This table collects effective electron mass and electron affinity for 8 sheets that contain sulfur, each calculated with r2SCAN+rVV10 in VASP 6.6.1. The calculations start from structures already relaxed with PBE+D3(BJ).

\begin{tabular}{lrrr}
\hline
crystal & form & electron mass (mₑ) & electron affinity (eV) \\
\hline
WSeS & single layer & 0.41 & 3.74 \\
Ga2InSe2S & single layer & 0.22 & 3.86 \\
GaS & 4 layers & 0.47 & 3.91 \\
Sb2TeSeS & single layer & 0.15 & 4.41 \\
Sn2SeS3 & 2 layers & 0.36 & 5.29 \\
Hf2SnS6 & 2 layers & 0.45 & 5.53 \\
MoS2 & 3 layers & 0.64 & 4.39 \\
WS2 & single layer & 0.31 & 3.82 \\
\hline
\end{tabular}

Of all entries, Hf2SnS6 has the largest electron affinity (5.53 eV) and WSeS the smallest (3.74 eV). The effective electron mass and the electron affinity of these crystals vary independently, as far as the table shows.